We calculated the band gaps of 10 crystals of space group R-3m with LDA, running the calculations in Elk. The table gathers the results. Before these calculations, the crystal structures had been relaxed with a different method, PBEsol. Note the difference in origin: the mean atomic mass follows from the formula, not from the calculations.

| crystal | mean atomic mass (u) | band gap (eV) |
|---|---|---|
| LiHF2 | 11.5 | 7.877 |
| LiAlO2 | 16.5 | 6.403 |
| AgHF2 | 36.7 | 1.252 |
| Ca2PBr | 47.8 | 1.370 |
| Ca2PI | 59.5 | 1.446 |
| LaCu2Si | 73.5 | 0.000 |
| Nb7Co6 | 77.2 | 0.000 |
| Sb | 121.8 | 0.000 |
| HfSn | 148.6 | 0.000 |
| Bi | 209.0 | 0.000 |

Sort the rows by band gap and the mean atomic mass mostly drops as you go, so a larger band gap usually means a lower mean atomic mass. The trend breaks for Ca2PI and AgHF2: Ca2PI has a larger band gap (1.446 eV, against 1.252 eV for AgHF2), but the mean atomic mass of Ca2PI is higher, at 59.5 u against 36.7 u.

Calculations with LDA usually underestimate band gaps compared with measurements.